# Table of elastic constant C33, Debye temperature and elastic constant C13 for crystals that contain yttrium

My calculations with PBEsol in Quantum ESPRESSO 7.5 gave the elastic constant C33, Debye temperature and elastic constant C13 of the 11 crystals that contain yttrium shown in the table.

```
crystal   structure  C33 (GPa)  elastic Debye temperature (K)  C13 (GPa)
YAl2InN4        I-4     165.16                          483.9      138.8
YSc4N5         I4/m     396.07                          816.8       99.1
YPO4       I4_1/amd     365.81                          561.1       98.2
Y2ScGaN4       R-3m     362.58                          552.9       97.8
YCu5         P6/mmm     223.96                          355.2       97.2
Y2ScAlN4       R-3m     397.12                          674.6       96.5
Y2ScInN4       R-3m     339.22                          580.3       93.3
YInN2          R-3m     317.38                          516.2       93.2
YVO4       I4_1/amd     317.33                          486.1       87.4
YAsO3           R3m      62.93                          297.1       51.2
YVSe4      I4_1/amd     105.61                          206.1       34.3
```

In general I found that a higher elastic constant C33 goes together with a higher Debye temperature, but not in every case. I noticed at least one case that does not fit. With 365.81 GPa, the elastic constant C33 of YPO4 is higher than the 339.22 GPa of Y2ScInN4, but the Debye temperature of YPO4 is lower, at 561.1 K against 580.3 K. I also looked at the series Y2ScAlN4 397.12 GPa, Y2ScGaN4 362.58 GPa, Y2ScInN4 339.22 GPa. Here a single element is replaced by the next one down its group, and each replacement lowers the elastic constant C33.

These results do not show that each crystal can be made. Some of them exist only on paper.